### Change in volume per atom, distance to the site's neighbours and maximum gap near the Fermi level of point defects in crystals that contain silicon, calculated values

The table lists 14 point defects in crystals that contain silicon. For each, the change in volume per atom, distance to the site's neighbours and maximum gap near the Fermi level come from PBEsol calculations run in GPAW.

| crystal | crystal structure | defect | change in volume (%) | mean distance to neighbours (Å) | max. gap near the Fermi level (eV) |
|---|---|---|---|---|---|
| Si3Ge5Sn2 | C2 | Sb-doped, cell of 30 atoms | 2.8 | 2.654 | 0.31 |
| Ti4Pt4SiGe3 | Amm2 | Hf-doped, cell of 24 atoms | 1.3 | 2.605 | 0.88 |
| SiGe2 | C2/m | 12.5% Al | 1.0 | 2.450 | 0.26 |
| Si | C2/m | 3.12% Ga | 0.5 | 2.431 | 0.26 |
| Si3Ge3N8 | Pm | 6.25% Se | 3.5 | 2.427 | 1.57 |
| SiGe | R-3m | O-doped, cell of 28 atoms | -3.6 | 2.294 | 0.28 |
| Si5Ge3 | Pm | B-doped, cell of 32 atoms | -3.0 | 2.083 | 0.24 |
| Si5SnC6 | Cm | 8.33% B | 1.5 | 2.009 | 1.56 |
| Si4SnC5 | P3m1 | Al-doped, cell of 40 atoms | 0.5 | 2.002 | 1.16 |
| SiC | wurtzite | 5.56% N | -0.4 | 1.912 | 2.25 |
| SiGeO4 | Cmmm | 6.25% N, +2% biaxial strain in the (001) plane | 0.5 | 1.879 | 1.66 |
| Si3N4 | I-43d | 12.5% C | 2.2 | 1.821 | 2.59 |
| SrSi6N8 | Imm2 | 12.5% C | 1.7 | 1.793 | 1.91 |
| HfSiO4 | F-43m | Al-doped, cell of 24 atoms | 2.7 | 1.753 | 4.79 |

Sb-doped Si3Ge5Sn2 has the largest distance to the site's neighbours in the table (2.654 Å). The smallest distance to the site's neighbours belongs to Al-doped HfSiO4 (1.753 Å). Crystals with a larger maximum gap near the Fermi level mostly have a smaller distance to the site's neighbours, though not without exceptions. An exception is Hf-doped Ti4Pt4SiGe3: its maximum gap near the Fermi level is larger than that of B-doped Si5Ge3 (0.88 eV against 0.24 eV), yet its distance to the site's neighbours is larger (2.605 Å against 2.083 Å). The same kind of exception occurs for Sb-doped Si3Ge5Sn2 and Si with 3.12% Ga. Although Sb-doped Si3Ge5Sn2 has the larger maximum gap near the Fermi level of the two (0.31 eV against 0.26 eV), its distance to the site's neighbours is larger: 2.654 Å against 2.431 Å. The 7 crystals that contain germanium have a mean distance to the site's neighbours of 2.342 Å. For the others the mean is 1.960 Å.